For 7 crystals of three elements we calculated the bulk modulus and minimum optical phonon frequency with PBEsol in Quantum ESPRESSO, and the table collects the results.

```json
[
  {"crystal": "Ti4CN3", "structure": "Pm-3m", "bulk modulus (GPa)": 294.6, "min. optical phonon at Γ (cm⁻¹)": 280},
  {"crystal": "AlCuPt2", "structure": "P4/mmm", "bulk modulus (GPa)": 224.8, "min. optical phonon at Γ (cm⁻¹)": 99},
  {"crystal": "LiNbO3", "structure": "R-3", "bulk modulus (GPa)": 88.1, "min. optical phonon at Γ (cm⁻¹)": 168},
  {"crystal": "ZnBeSe2", "structure": "P3m1", "bulk modulus (GPa)": 70.8, "min. optical phonon at Γ (cm⁻¹)": 71},
  {"crystal": "GaInAs2", "structure": "P-4m2", "bulk modulus (GPa)": 61.4, "min. optical phonon at Γ (cm⁻¹)": 57},
  {"crystal": "LiSbTe2", "structure": "R-3m", "bulk modulus (GPa)": 35.2, "min. optical phonon at Γ (cm⁻¹)": 67},
  {"crystal": "Tl3BiSe3", "structure": "R3m", "bulk modulus (GPa)": 23.6, "min. optical phonon at Γ (cm⁻¹)": 29}
]
```

The minimum optical phonon frequency is highest for Ti4CN3 (280 cm⁻¹) and lowest for Tl3BiSe3 (29 cm⁻¹). Roughly speaking, the crystals that have the higher minimum optical phonon frequency are also the ones with the higher bulk modulus, though there are exceptions. One pair that breaks the pattern is LiNbO3 and AlCuPt2. The minimum optical phonon frequency of LiNbO3 is 168 cm⁻¹ and that of AlCuPt2 is 99 cm⁻¹, yet the bulk modulus of LiNbO3, 88.1 GPa, is lower than the 224.8 GPa of AlCuPt2.